The table lists the transverse speed of sound, density and Young's modulus of 16 crystals that contain mercury. All values were calculated with PBEsol in VASP.

```
crystal,structure,transverse speed of sound (km/s),density (g/cm³),Young's modulus (GPa)
BeHgS2,P-4m2,2.30,5.943,82.60
Na2HgO2,I4/mmm,1.95,5.995,58.82
ZnCd2Hg2S5,Imm2,1.79,5.926,51.61
Zn2HgTe2Se,I-4m2,1.77,6.565,54.27
ZnCdHg2S4,Amm2,1.76,6.211,52.65
Cd3Hg3SeS5,P3m1,1.58,6.336,43.68
GaAgHg2Se3S,Cm,1.56,6.854,45.36
HgPbSe2,P4/mmm,1.54,9.167,57.89
MgCdHgTe3,P3m1,1.50,5.851,35.49
Cd5HgTe6,P3m1,1.49,6.164,37.07
Cd2HgTe3,I-4m2,1.47,6.510,37.84
Cd3Hg3Se5S,P3m1,1.46,6.737,39.62
BaSr2Hg3,P-3m1,1.44,8.020,42.35
CdHgTeSe,Pmm2,1.43,6.856,38.15
CdHg4Se5,Imm2,1.39,7.533,39.73
Hg4TeS3,P3m1,1.33,7.701,37.64
```

Of all crystals listed, HgPbSe2 has the highest density (9.167 g/cm³). MgCdHgTe3 has the lowest density (5.851 g/cm³). There is an inverse tendency between transverse speed of sound and density. Crystals with a higher transverse speed of sound mostly show a lower density. The trend does not hold for Zn2HgTe2Se and MgCdHgTe3. Zn2HgTe2Se has a higher transverse speed of sound than MgCdHgTe3 (1.77 km/s and 1.50 km/s). Its density of 6.565 g/cm³ is still higher than the 5.851 g/cm³ of MgCdHgTe3.